## Calculated band gaps of crystals of four elements

We ran HSE06 calculations in VASP 6.6.1 for 14 crystals of four elements and report their band gaps in the following table. The relaxation of the structures was carried out with PBE, before the calculations reported here. No calculation was needed for the mean atomic mass, which is given by the formula.

| crystal | structure | band gap (eV) | mean atomic mass (u) |
|---|---|---|---|
| LaSc3B4O12 | R32 | 6.377 | 25 |
| Mg6Zn3CdO10 | Pm | 3.963 | 31 |
| ScAl2Ga2N5 | C2/m | 3.443 | 31 |
| ScGaIn2O6 | P-6m2 | 3.259 | 44 |
| Li2PbTeO6 | R3 | 2.114 | 44 |
| NaInSO | Pmm2 | 1.225 | 46 |
| La2ZnNiO6 | R-3 | 2.011 | 50 |
| La2ZrHfO7 | Imma | 5.701 | 60 |
| Ba2SrHf3O9 | P4/mmm | 5.083 | 69 |
| Ga5InSb3P3 | Cm | 0.810 | 77 |
| GaInSbAs | R3m | 0.263 | 95 |
| Zn5HgTe4Se2 | P3m1 | 0.522 | 100 |
| ZnCdHgSe3 | P3m1 | 0.790 | 103 |
| CsRbSn2I6 | P4/mmm | 1.000 | 122 |

Of all entries, LaSc3B4O12 has the largest band gap (6.377 eV), while GaInSbAs has the smallest (0.263 eV). As a rule, the band gap tends to be smaller where the mean atomic mass is higher.

An example that does not fit is Ba2SrHf3O9, whose mean atomic mass (69 u) is higher than that of Li2PbTeO6 (44 u), although its band gap (5.083 eV) is larger than that of Li2PbTeO6 (2.114 eV). The 3 crystals that contain lanthanum have a mean band gap of 4.696 eV, the others one of 2.043 eV.